## Computed minimum direct gap, ionisation energy and electron affinity for films with (11-20) faces that contain nitrogen

Below are 10 films with (11-20) faces that contain nitrogen. For each one the table gives the minimum direct gap, ionisation energy and electron affinity, as calculated with PBE in GPAW.

```
crystal           crystal structure                   film  minimum direct gap (eV)  ionisation energy (eV)  electron affinity (eV)
AlN(11-20)                 wurtzite                  9.4 Å                    2.958                    5.82                   2.860
Al2PN(11-20)                   P3m1                  7.0 Å                    1.526                    5.33                   3.802
YScInN3(11-20)                 P3m1                  5.0 Å                    0.407                    3.58                   3.181
BN(11-20)                  wurtzite                  7.7 Å                    4.240                    6.64                   2.665
MgSnN2(11-20)                  P3m1                  8.6 Å                    0.209                    5.04                   4.838
YAlN2(11-20)                    R3m                  5.1 Å                    1.052                    3.54                   2.595
Al2In2P3N(11-20)                  –  8 Å, N at the surface                    0.973                    5.13                   4.311
AlGaAsN(11-20)                  R3m                  3.6 Å                    2.460                    5.44                   3.196
CaCN2(11-20)                   R-3m                  7.4 Å                    3.180                    4.66                   1.673
In2AsN(11-20)                  P3m1                  5.9 Å                    0.556                    4.96                   4.614
```

A larger minimum direct gap mostly comes with a smaller electron affinity in this table, though not in every case. Counterexample: AlN(11-20), minimum direct gap 2.958 eV, electron affinity 2.860 eV, against YAlN2(11-20), minimum direct gap 1.052 eV, electron affinity 2.595 eV. The minimum direct gap is larger for AlN(11-20), the electron affinity larger. Of the crystals listed, 3 contain indium. Their mean minimum direct gap is 0.645 eV, while the others have a mean of 2.232 eV. The table spans minimum direct gap values from 0.209 eV for MgSnN2(11-20) up to 4.240 eV for BN(11-20).